Sheets that contain indium: energy above the bulk and band gap

This table presents the energy above the bulk and band gap of 11 sheets that contain indium. The values were computed with PBE+D3(BJ) using GPAW 26.7.0.

```
crystal                form  energy above the bulk (J/m²)  band gap (eV)
InP                2 layers                           0.9          0.000
GaInSe3            2 layers                           0.4          0.000
AlInTeSe2      single layer                           0.3          0.000
InSb3Te6           2 layers                           0.5          0.192
NbInP2Br2          2 layers                           0.4          0.270
GaInTeSe           4 layers                           0.3          0.359
In2Se2S            2 layers                           0.3          0.736
In6Te2Se3S         2 layers                           0.3          0.982
AlGa2In3Se3S3      2 layers                           0.3          1.177
Ga3InSe2S2         2 layers                           0.3          1.578
GaIn5Se4S2     single layer                           0.3          1.687
```

Splitting the table into the 5 crystals that contain sulfur and the remainder gives mean band gaps of 1.232 eV and 0.137 eV, respectively. As a rule, those crystals whose band gap is larger have an energy above the bulk that is lower. An exception is NbInP2Br2 compared with AlInTeSe2. Its band gap is larger: 0.270 eV versus 0.000 eV. Its energy above the bulk is higher: 0.4 J/m² versus 0.3 J/m².